# Table of band gaps for crystals that contain oxygen

For 9 crystals that contain oxygen, the table shows the band gaps. These were obtained from vdW-DF-C09 calculations in SIESTA. The structures used here come from an earlier relaxation with PBEsol. The mean atomic mass in the table was not calculated. It is taken from the formula.

| crystal | structure | band gap (eV) | mean atomic mass (u) |
|---|---|---|---|
| TiO2 | I4_1/amd | 2.1 | 26.62 |
| HfO2 | P4_2/mnm | 3.8 | 70.16 |
| GaInO3 | R-3 | 1.6 | 46.51 |
| La2ScBiO6 | P4/mmm | 0.0 | 62.77 |
| TiMnO3 | R3c | 0.8 | 30.16 |
| KLaHfNbO6 | F-43m | 0.0 | 54.54 |
| TiNiO3 | R3c | 0.9 | 30.91 |
| Ca2ZrSnO6 | Fm-3m | 3.7 | 38.61 |
| Sr2SeSO2 | R3m | 0.6 | 53.04 |

The data give no clear trend between the mean atomic mass and the band gap.